The numbers below are calculated, not measured. They give density and elastic constant C13 for 7 crystals of space group P4/mmm that contain ruthenium, from SevenNet-0 runs in SevenNet 0.13.0.

| crystal | density (g/cm³) | C13 (GPa) |
|---|---|---|
| Ta2Ru9W | 13.54 | 264.1 |
| TiNb3Ru4 | 9.60 | 219.1 |
| TaAlRu2 | 11.59 | 216.2 |
| CuRu | 10.36 | 151.9 |
| AlRuBi2O6 | 8.93 | 150.6 |
| BaCaRu2O6 | 6.19 | 121.2 |
| MnAl2Ru | 6.49 | 92.3 |

For elastic constant C13, Ta2Ru9W is at the top with 264.1 GPa. MnAl2Ru is at the bottom with 92.3 GPa. Density and elastic constant C13 tend to go together. Where the density is higher, the elastic constant C13 is usually higher too. The trend breaks for TaAlRu2 and TiNb3Ru4. Their densities are 11.59 g/cm³ and 9.60 g/cm³, their elastic constants C13 216.2 GPa and 219.1 GPa. So TaAlRu2 has the higher density but a lower elastic constant C13.